We calculated the effective electron mass and band gap of 9 crystals of four elements with revPBE, using VASP 6.6.1, and collected the results in the table. The structures used here come from an earlier relaxation with PBEsol, a different method. The mean atomic mass column needs no calculation of the crystal. The formula fixes it.

```
crystal     structure  electron mass (mₑ)  mean atomic mass (u)  band gap (eV)
SiGe2SnO8        Cmm2                0.26                    35           1.86
In2SiGeO7          Cm                0.31                    40           2.65
Ga2SiGeO7          Cm                0.33                    32           3.22
Sc2GaIn2N5        R3m                0.38                    46           1.06
Al2SiGeO7          Cm                0.46                    24           3.83
SrCaHf2O6      P4/mmm                0.50                    58           3.79
LaLuSi2O7          C2                0.57                    44           4.94
KAuRe2O8          I-4                0.72                    61           1.40
NaAuRe2O8         I-4                0.75                    60           1.30
```

The effective electron mass ranges from 0.26 mₑ for SiGe2SnO8 up to 0.75 mₑ for NaAuRe2O8. There is a clear tendency in the table. Crystals whose effective electron mass is larger usually have a mean atomic mass that is higher.

An exception is Al2SiGeO7: its effective electron mass is larger than that of In2SiGeO7 (0.46 mₑ against 0.31 mₑ), yet its mean atomic mass is lower (24 u against 40 u). A series in which one element moves down its group shows the effective electron mass decreasing at every step: Al2SiGeO7 0.46 mₑ, Ga2SiGeO7 0.33 mₑ, In2SiGeO7 0.31 mₑ.